For each of 10 point defects in crystals that contain magnesium, the table gives the maximum gap near the Fermi level and substitution energy as calculated with PBE in GPAW.

```
crystal	crystal structure	defect	max. gap near the Fermi level (eV)	substitution energy (eV)
Mg4Se3S	Pm-3m	Sb-doped, cell of 32 atoms	1.1	3.5
Mg4Te2SeS	Pm	Bi-doped, cell of 32 atoms	0.8	3.2
MgHgS2	R3m	P-doped, cell of 28 atoms	0.8	2.7
BaMgSe2	R-3m	As-doped, cell of 28 atoms	1.1	2.5
MgTe2	Pa-3	As-doped, cell of 24 atoms	1.0	1.1
MgZrN2	R-3m	Al-doped, cell of 28 atoms	1.0	0.5
Ba2MgWO6	Fm-3m	Ta-doped, cell of 40 atoms	2.9	-0.1
NaMgAs	P4/nmm	S-doped, cell of 24 atoms	0.8	-0.2
MgZnSe2	R-3m	Al-doped, cell of 28 atoms	0.4	-0.6
MgZnF4	Cmmm	Al-doped, −2% biaxial strain in the (001) plane, cell of 24 atoms	4.4	-1.3
```

In this table the substitution energy and the maximum gap near the Fermi level show no clear relation.